# Calculated entropy at 298 K, Young's modulus and basal-plane thermal expansion coefficient at 300 K for crystals of space group R3m

Below are 8 crystals of space group R3m with their entropy at 298 K, Young's modulus and basal-plane thermal expansion coefficient at 300 K. Each value was calculated in VASP 6.6.1 with PBEsol.

| crystal | entropy at 298 K (J/(K·mol of atoms)) | Young's modulus (GPa) | basal-plane thermal expansion coefficient at 300 K (×10⁻⁶/K) |
|---|---|---|---|
| Si7Ge | 20.80 | 148.9 | 2.95 |
| GaInN2 | 19.77 | 182.7 | 5.11 |
| GaInAsP | 32.48 | 92.7 | 5.79 |
| In2PN | 28.73 | 83.5 | 5.96 |
| Al3BAs4 | 25.59 | 110.6 | 6.35 |
| InBSbN | 23.48 | 120.7 | 6.61 |
| GaBAs2 | 24.78 | 156.6 | 6.64 |
| SnTe | 50.02 | 75.7 | 18.37 |

The Young's modulus is highest for GaInN2 and lowest for SnTe. The values are 182.7 GPa and 75.7 GPa. Sorting by Young's modulus roughly reverses the order by entropy at 298 K. Crystals with a higher Young's modulus mostly have a lower entropy at 298 K. One exception is GaInAsP. It has a higher Young's modulus than In2PN (92.7 GPa against 83.5 GPa), but its entropy at 298 K is higher (32.48 J/(K·mol of atoms) against 28.73 J/(K·mol of atoms)).